The following table gives calculated mean nearest-neighbour distance and Debye temperature for 10 crystals of two elements. The calculations used optB86b-vdW and were carried out in VASP. The mean atomic mass follows from the formula, so it does not depend on the method used.

| crystal | mean atomic mass (u) | mean nearest-neighbour distance (Å) | elastic Debye temperature (K) |
|---|---|---|---|
| MgO (wurtzite) | 20 | 1.9799 | 581.0 |
| Al2Ni (antifluorite) | 38 | 2.4499 | 483.0 |
| Rh2As (antifluorite) | 94 | 2.4720 | 364.2 |
| Rh2Sb (antifluorite) | 109 | 2.6001 | 292.5 |
| LiZn (Fd-3m) | 36 | 2.6536 | 345.2 |
| ZrGe (rock salt) | 82 | 2.7312 | 329.7 |
| ScIr3 (Cu3Au type) | 155 | 2.7756 | 361.6 |
| ScSi3 (Cu3Au type) | 32 | 2.8019 | 471.8 |
| InSb (zinc blende) | 118 | 2.8480 | 186.1 |
| CaPd (CsCl type) | 73 | 3.0227 | 238.3 |

Sorting by Debye temperature and by mean nearest-neighbour distance gives broadly opposite orders, since crystals with a higher Debye temperature tend to have a smaller mean nearest-neighbour distance. A counterexample: ScSi3 (Debye temperature 471.8 K, mean nearest-neighbour distance 2.8019 Å) and Rh2Sb (Debye temperature 292.5 K, mean nearest-neighbour distance 2.6001 Å). The Debye temperature of ScSi3 is higher, yet its mean nearest-neighbour distance is larger. The highest Debye temperature in the table belongs to MgO, and the lowest Debye temperature belongs to InSb.